The table lists the ionisation energy, minimum direct gap and electron affinity of 18 films with (11-20) faces. The values were calculated with HSE06@PBE in GPAW. Structure relaxation was done earlier, with PBE.

```json
[
  {"crystal": "MgBe3O4(11-20)", "crystal structure": "P3m1", "film": "7.2 Å", "ionisation energy (eV)": 7.35, "minimum direct gap (eV)": 5.55, "electron affinity (eV)": 1.80},
  {"crystal": "MgZn2SeS2(11-20)", "crystal structure": "P3m1", "film": "7.9 Å", "ionisation energy (eV)": 6.85, "minimum direct gap (eV)": 3.47, "electron affinity (eV)": 3.37},
  {"crystal": "Ge2SnTe2Se(11-20)", "crystal structure": "P3m1", "film": "6.3 Å", "ionisation energy (eV)": 5.09, "minimum direct gap (eV)": 1.21, "electron affinity (eV)": 4.09},
  {"crystal": "KNaCl2(11-20)", "crystal structure": "R-3m", "film": "10.6 Å", "ionisation energy (eV)": 6.98, "minimum direct gap (eV)": 5.57, "electron affinity (eV)": 1.42},
  {"crystal": "SnPbTeSe(11-20)", "crystal structure": "R3m", "film": "4.5 Å", "ionisation energy (eV)": 5.00, "minimum direct gap (eV)": 1.71, "electron affinity (eV)": 3.42},
  {"crystal": "BeCdHgTe3(11-20)", "crystal structure": "P3m1", "film": "4.5 Å", "ionisation energy (eV)": 5.85, "minimum direct gap (eV)": 2.60, "electron affinity (eV)": 3.25},
  {"crystal": "CaHCl(11-20)", "crystal structure": "P6_3/mmc", "film": "7.7 Å", "ionisation energy (eV)": 5.82, "minimum direct gap (eV)": 4.70, "electron affinity (eV)": 1.14},
  {"crystal": "SiGe5(11-20)", "crystal structure": "P3m1", "film": "6.1 Å, H-capped", "ionisation energy (eV)": 5.04, "minimum direct gap (eV)": 2.11, "electron affinity (eV)": 3.15},
  {"crystal": "GaAlN2(11-20)", "crystal structure": "–", "film": "8 Å, Ga at the surface", "ionisation energy (eV)": 6.58, "minimum direct gap (eV)": 3.28, "electron affinity (eV)": 3.30},
  {"crystal": "AlInAsP(11-20)", "crystal structure": "P3m1", "film": "4.1 Å", "ionisation energy (eV)": 6.06, "minimum direct gap (eV)": 2.76, "electron affinity (eV)": 3.40},
  {"crystal": "GaInN2(11-20)", "crystal structure": "R3m", "film": "6.8 Å", "ionisation energy (eV)": 6.17, "minimum direct gap (eV)": 1.77, "electron affinity (eV)": 4.52},
  {"crystal": "InAlSb2(11-20)", "crystal structure": "R3m", "film": "11.4 Å", "ionisation energy (eV)": 4.96, "minimum direct gap (eV)": 1.18, "electron affinity (eV)": 3.86},
  {"crystal": "LiAlO2(11-20)", "crystal structure": "R-3m", "film": "4.2 Å", "ionisation energy (eV)": 6.59, "minimum direct gap (eV)": 4.13, "electron affinity (eV)": 2.47},
  {"crystal": "AlInP2(11-20)", "crystal structure": "R3m", "film": "10.1 Å", "ionisation energy (eV)": 5.86, "minimum direct gap (eV)": 2.12, "electron affinity (eV)": 4.08},
  {"crystal": "Mg2ZnTe2S(11-20)", "crystal structure": "P3m1", "film": "6.5 Å", "ionisation energy (eV)": 6.19, "minimum direct gap (eV)": 2.86, "electron affinity (eV)": 3.35},
  {"crystal": "Ba2SO(11-20)", "crystal structure": "P3m1", "film": "9.2 Å", "ionisation energy (eV)": 4.65, "minimum direct gap (eV)": 3.08, "electron affinity (eV)": 1.57},
  {"crystal": "Al3B3AsN5(11-20)", "crystal structure": "–", "film": "9 Å, As at the surface", "ionisation energy (eV)": 5.91, "minimum direct gap (eV)": 2.76, "electron affinity (eV)": 3.37},
  {"crystal": "MgZn4S5(11-20)", "crystal structure": "–", "film": "8 Å, S at the surface", "ionisation energy (eV)": 7.00, "minimum direct gap (eV)": 3.74, "electron affinity (eV)": 3.25}
]
```

The electron affinity and the minimum direct gap tend to move in opposite directions. A larger electron affinity usually goes with a smaller minimum direct gap. The tendency does not hold for MgZn2SeS2(11-20) and SiGe5(11-20). The electron affinity of MgZn2SeS2(11-20) is larger: 3.37 eV against 3.15 eV. But its minimum direct gap is larger: 3.47 eV against 2.11 eV. The electron affinity ranges from 1.14 eV for CaHCl(11-20) to 4.52 eV for GaInN2(11-20).